## Band gap, static permittivity and electronic permittivity of crystals of space group C2/m

The table below lists the band gap, static permittivity and electronic permittivity of 9 crystals of space group C2/m, all calculated with PBEsol in VASP 6.6.1.

\begin{tabular}{lrrr}
\hline
crystal & band gap (eV) & static relative permittivity & electronic relative permittivity \\
\hline
AlGaInN3 & 1.38 & 43.30 & 7.685 \\
NaLi2Rh3O6 & 1.26 & 22.71 & 7.154 \\
Na2LiRh3O6 & 1.21 & 18.67 & 6.937 \\
Ca6AsP2I3 & 1.44 & 12.49 & 6.368 \\
Sc2C3N6 & 1.70 & 14.96 & 5.902 \\
NaLi2Y3S6 & 1.94 & 17.66 & 5.856 \\
Si3SnO8 & 3.32 & 13.33 & 3.753 \\
La2Si2O7 & 4.58 & 10.88 & 3.399 \\
Li2HF & 4.83 & 9.85 & 2.790 \\
\hline
\end{tabular}

- Crystals with a higher static permittivity tend to have a higher electronic permittivity as well, although the trend is not without exceptions.
- The trend does not hold for NaLi2Y3S6 and Ca6AsP2I3. Although the static permittivity of NaLi2Y3S6 is higher (17.66 compared with 12.49), its electronic permittivity of 5.856 is lower than the 6.368 of Ca6AsP2I3.
- Among the crystals listed, AlGaInN3 has the highest static permittivity, at 43.30, while Li2HF has the lowest, at 9.85.